Band gaps of crystals of space group P2/m

We calculated the band gaps of 10 crystals of space group P2/m with LDA, using CP2K. The table collects the results. The crystal structures were relaxed beforehand with r2SCAN, a different method from the one used here. Mean atomic mass comes straight from the formula, not from the calculations.

| crystal | mean atomic mass (u) | band gap (eV) |
|---|---|---|
| Si3Sn | 50.7 | 0.20 |
| Mg2ZnGe3S6 | 43.7 | 0.00 |
| Ge3C | 57.5 | 0.00 |
| Y3Sc2GaN6 | 42.5 | 0.28 |
| Y3Sc2InN6 | 46.3 | 0.44 |
| ZrTi3O8 | 30.2 | 1.84 |
| Y6ScGaN8 | 47.5 | 0.22 |
| Sc2AlIn3N6 | 45.4 | 0.75 |
| YSc4GaN6 | 35.2 | 0.20 |
| YSc5N6 | 33.1 | 0.00 |

In this table the band gap and the mean atomic mass show no clear relation.